### Nitrogen vacancies in crystals that contain nitrogen, calculated maximum gap near the Fermi level and defect formation energy

Listed: maximum gap near the Fermi level and defect formation energy of 10 nitrogen vacancies in crystals that contain nitrogen. All values were calculated with PBE in VASP.

```
crystal    crystal structure                                                                                         defect  max. gap near the Fermi level (eV)  defect formation energy (eV)
Al2InN3               Cmc2_1                                                      N vacancy (3-fold site), cell of 47 atoms                               2.166                          4.30
MgGeN2                  R-3m                                                                    N vacancy, cell of 27 atoms                               1.305                          3.21
YN                 rock salt                                                                    N vacancy, cell of 31 atoms                               0.322                         −0.15
ScInN2                  R-3m                                            N vacancy (next to 3 In and 3 Sc), cell of 31 atoms                               0.820                          2.15
Sc3InN4                 C2/m                                                     N vacancy (next to 6 Sc), cell of 31 atoms                               0.619                          3.68
In2PN                  P-4m2                                                                    N vacancy, cell of 31 atoms                               0.259                          0.51
Si5GeN8                 R-3m                                            N vacancy (next to 1 Ge and 3 Si), cell of 27 atoms                               0.844                          3.96
AlGaIn5N7                R3m                                                      N vacancy (site 4 of 7), cell of 41 atoms                               0.295                          1.38
ScAl3N4                Pm-3m                                                     N vacancy (next to 6 Al), cell of 31 atoms                               2.143                          5.34
InAlN2                  P3m1  N vacancy (next to 3 Al and 1 In), +1.5% biaxial strain in the (0001) plane, cell of 35 atoms                               1.371                          3.32
```

The maximum gap near the Fermi level of the N vacancy in Al2InN3, 2.166 eV, is the largest maximum gap near the Fermi level in the table. At the other end stands the N vacancy in In2PN with 0.259 eV. Crystals with a higher defect formation energy mostly have a larger maximum gap near the Fermi level as well. The N vacancy in Sc3InN4 and the N vacancy in MgGeN2 run against this. The N vacancy in Sc3InN4 has the higher defect formation energy (3.68 eV against 3.21 eV), but its maximum gap near the Fermi level, 0.619 eV, is smaller than the 1.305 eV of the N vacancy in MgGeN2. The tendency is also not followed by the N vacancy in Si5GeN8 when compared with the N vacancy in InAlN2. Although a higher defect formation energy is recorded for the N vacancy in Si5GeN8 (3.96 eV, against 3.32 eV for the N vacancy in InAlN2), its maximum gap near the Fermi level of 0.844 eV is smaller than that of the N vacancy in InAlN2, which is 1.371 eV. A mean maximum gap near the Fermi level of 1.494 eV is found for the 4 crystals that contain aluminium, against 0.695 eV for the rest. Only neutral defects were considered, and atoms were taken as exchanged with the pure elements.